Density, maximum zone-centre phonon frequency without LO shift and lattice parameter a of crystals of space group Pmm2 that contain phosphorus

Shown below are 11 crystals of space group Pmm2 that contain phosphorus with their density, maximum zone-centre phonon frequency without LO shift and lattice parameter a. All values were calculated with PET-OMat-S using UPET 0.3.1.

| crystal | density (g/cm³) | max. phonon at Γ, no LO shift (cm⁻¹) | a (Å) |
|---|---|---|---|
| B3AsP2 | 3.758 | 778 | 3.2822 |
| GaBAsP | 4.512 | 621 | 3.5853 |
| Al3BAsP3 | 2.839 | 619 | 3.7274 |
| In2B2SbAs2P | 5.380 | 538 | 3.8216 |
| Al4Sb3P | 3.798 | 385 | 4.2727 |
| AlTlAsP | 5.443 | 385 | 4.1370 |
| TaNbP2 | 8.679 | 381 | 3.3291 |
| Ga3InSbP3 | 4.632 | 345 | 4.0266 |
| HfTiCuP3 | 6.799 | 323 | 3.4417 |
| GaTlAsP | 6.054 | 294 | 4.1414 |
| InTlAsP | 6.048 | 274 | 4.3415 |

Of the crystals in the table, TaNbP2 has the highest density at 8.679 g/cm³, and Al3BAsP3 has the lowest, at 2.839 g/cm³. On the whole, the crystals whose maximum zone-centre phonon frequency without LO shift is higher are those whose density is lower.

One counterexample is TaNbP2, whose maximum zone-centre phonon frequency without LO shift of 381 cm⁻¹ is higher than that of InTlAsP (274 cm⁻¹), although its density, 8.679 g/cm³, is higher than the 6.048 g/cm³ of InTlAsP. The same holds for AlTlAsP and Ga3InSbP3: although AlTlAsP has a higher maximum zone-centre phonon frequency without LO shift, 385 cm⁻¹ compared with 345 cm⁻¹, its density (5.443 g/cm³) is higher than that of Ga3InSbP3 (4.632 g/cm³). A similar maximum zone-centre phonon frequency without LO shift does not guarantee a similar density. Al4Sb3P (385 cm⁻¹) and TaNbP2 (381 cm⁻¹) are close in maximum zone-centre phonon frequency without LO shift, yet their density is 3.798 g/cm³ and 8.679 g/cm³. Taking the 4 crystals that contain boron as a group, their mean density is 4.122 g/cm³. The remaining crystals average 5.922 g/cm³.